### Calculated surface energy and mean nearest-neighbour distance of films that contain silicon

The table below lists 14 films that contain silicon with their surface energy and mean nearest-neighbour distance. All values were calculated with PET-OMat-S in UPET.

| crystal | crystal structure | film | surface energy (J/m²) | mean nearest-neighbour distance (Å) |
|---|---|---|---|---|
| NiIrSi2(010) | Pmc2_1 | 17.9 Å | 2.550 | 2.3290 |
| VCoSi(110) | half-Heusler | 5.7 Å | 2.503 | 2.2822 |
| ZrBeSi(11-20) | P6_3/mmc | 3.7 Å | 2.130 | 2.3462 |
| Zr2Si(101) | I4/mcm | 4.1 Å | 1.863 | 2.6984 |
| TiSi(010) | Pnma | 5.4 Å | 1.858 | 2.4624 |
| Cr2MoSi6(001) | C222 | 19.3 Å | 1.644 | 2.4580 |
| Ta3Si4Ge2(001) | C2 | 20.0 Å | 1.614 | 2.5947 |
| Co2NiSi6(101) | I4/mmm | 14.8 Å | 1.568 | 2.2992 |
| TiSiGe(001) | P2/c | 12.1 Å | 1.522 | 2.5460 |
| HfSiS(100) | P4/nmm | 7.0 Å | 1.488 | 2.5315 |
| CaNi2Si2(100) | I4/mmm | 6.0 Å | 1.292 | 2.3968 |
| MgSiO3(001) | Pnma | 7.1 Å | 1.252 | 1.8233 |
| NiPdSiGe(100) | Pmn2_1 | 7.0 Å | 1.220 | 2.3388 |
| NiSi(001) | P2_13 | 6.8 Å | 0.889 | 2.3213 |

The largest mean nearest-neighbour distance in the table belongs to Zr2Si(101) (2.6984 Å). The smallest mean nearest-neighbour distance belongs to MgSiO3(001) (1.8233 Å). Sorting by surface energy does not bring any clear order into mean nearest-neighbour distance for this set.